**Calculated mean nearest-neighbour distance and formation energy of crystals that contain carbon**

This table gives calculated values of the mean nearest-neighbour distance and formation energy for 9 crystals that contain carbon, with every calculation done in SIESTA 5.4.2 at the vdW-DF2 level.

```
crystal	mean nearest-neighbour distance (Å)	formation energy (eV/atom)
Ti4ZnGaC2 (P-6m2)	2.344	-0.6643
Ti4ZnGeC2 (P-6m2)	2.337	-0.6786
Ti4ZnSiC2 (P-6m2)	2.323	-0.6666
ZrTaC2 (R-3m)	2.316	-0.8441
HfTaC2 (R-3m)	2.307	-0.8706
TiTaC2 (R-3m)	2.238	-0.8293
HfTi2CN2 (P3m1)	2.216	-1.5968
NaCNO (R3m)	1.537	-1.2340
MgCN2 (R-3m)	1.505	-0.9180
```

At 2.344 Å, the mean nearest-neighbour distance of Ti4ZnGaC2 is the largest in the table, whereas MgCN2 has the smallest mean nearest-neighbour distance, with 1.505 Å. In most cases, the crystals with a larger mean nearest-neighbour distance are also the ones whose formation energy is higher, so the two properties tend to rise together. When HfTi2CN2 and MgCN2 are compared, the tendency is reversed: HfTi2CN2 has the larger mean nearest-neighbour distance, 2.216 Å against 1.505 Å, yet its formation energy is lower, −1.5968 eV/atom against −0.9180 eV/atom.